Calculated effective electron mass and band gap of crystals that contain selenium

The following table gives the effective electron mass and band gap of 16 crystals that contain selenium, as calculated with r2SCAN+D3(BJ) in VASP. Before these calculations, the structures were relaxed with r2SCAN.

```
crystal,structure,electron mass (mₑ),band gap (eV)
Ge4Se7S,C2,1.15,2.06
Cd3HgSe2S2,Pmm2,0.08,0.72
Cd5Te4Se,I-4,0.09,1.09
SiSn3Se7S,P1,0.33,1.98
Zn5PbSe6,P3m1,0.82,0.74
Si3SnSe7S,P1,1.28,2.27
RbBSe3,P2_1/c,1.03,1.88
Si2Sn2Se7S,P1,0.86,2.03
Zn3HgSe2S2,Pmm2,0.12,1.13
Cd4TeSe2S,Pmm2,0.10,0.83
Be3HgSe2S2,Pmm2,0.30,1.83
Zn2Cd2SeS3,R3m,0.15,0.97
ZnCu2SnSeS3,C2,0.09,0.40
Cd5Te2SeS2,R3m,0.10,0.44
Mg3HgSe2S2,Pmm2,0.23,1.84
LuAgSeS,I4_1md,0.24,1.23
```

Crystals with a larger effective electron mass generally also had a larger band gap. An exception to this tendency was Zn5PbSe6: its effective electron mass was larger than that of Zn3HgSe2S2 (0.82 mₑ against 0.12 mₑ), yet its band gap was smaller (0.74 eV against 1.13 eV). The largest effective electron mass in the table was found for Si3SnSe7S (1.28 mₑ), the smallest for Cd3HgSe2S2 (0.08 mₑ). Among the crystals in the table, 5 contain cadmium. Their mean effective electron mass was 0.10 mₑ, while that of the others was 0.59 mₑ.